I computed the change in volume per atom, distance to the site's neighbours and maximum gap near the Fermi level of 15 point defects in crystals that contain indium at the PBE level with the unnamed plane-wave code, and the table below summarizes the values.

```
crystal      crystal structure                                             defect  change in volume (%)  mean distance to neighbours (Å)  max. gap near the Fermi level (eV)
GaInO3                P6_3/mmc                         Ge-doped, cell of 30 atoms                  1.12                            1.900                                1.05
Al3InO6                     R3                         Ge-doped, cell of 40 atoms                  1.75                            2.061                                2.81
In4SiGe3O14               R-3m                         Sn-doped, cell of 44 atoms                  2.21                            2.075                                1.05
Sc3InN4                   C2/m                         Ge-doped, cell of 32 atoms                 -1.93                            2.156                                0.81
YSc2Al2InN6                 P1                                            8.33% C                  0.76                            2.162                                1.80
ScInSi2O7                   C2                         Zn-doped, cell of 44 atoms                 -0.52                            2.196                                3.56
ScAlIn2N4                P-42m                                             25% Cd                  0.57                            2.242                                0.96
YScInN3                   P3m1                         Ti-doped, cell of 24 atoms                 -2.91                            2.244                                1.06
AlGaIn2O6                   R3                         Hg-doped, cell of 40 atoms                  3.57                            2.263                                0.87
Sc2InN3                   Immm                                             25% Zr                  1.31                            2.269                                1.03
GaIn3O6                     R3                          F-doped, cell of 40 atoms                  1.59                            2.321                                0.95
Ga2InP3                     Cm  25% Mg, −3.6% biaxial strain in the (11-20) plane                 -0.43                            2.440                                0.85
YSc2In2N5                 Immm                                              4% Si                  3.44                            2.568                                0.28
GaIn2P3                   Imm2                         Sn-doped, cell of 30 atoms                  1.05                            2.604                                0.51
Ba2YInTe5               Cmc2_1                         Se-doped, cell of 36 atoms                 -0.94                            2.865                                0.77
```

The distance to the site's neighbours ranges from 1.900 Å for Ge-doped GaInO3 to 2.865 Å for Se-doped Ba2YInTe5. There is a general tendency for the maximum gap near the Fermi level to be smaller when the distance to the site's neighbours is larger. The tendency does not hold for Sc2InN3 with 25% Zr and Ge-doped Sc3InN4. The distance to the site's neighbours of Sc2InN3 with 25% Zr is larger (2.269 Å, against 2.156 Å for Ge-doped Sc3InN4). Its maximum gap near the Fermi level is larger (1.03 eV, against 0.81 eV). Likewise, Zn-doped ScInSi2O7 does not follow the trend when compared with Ge-doped GaInO3. With a distance to the site's neighbours of 2.196 Å, Zn-doped ScInSi2O7 exceeds the 1.900 Å of Ge-doped GaInO3, while its maximum gap near the Fermi level (3.56 eV) is larger than the 1.05 eV found for Ge-doped GaInO3.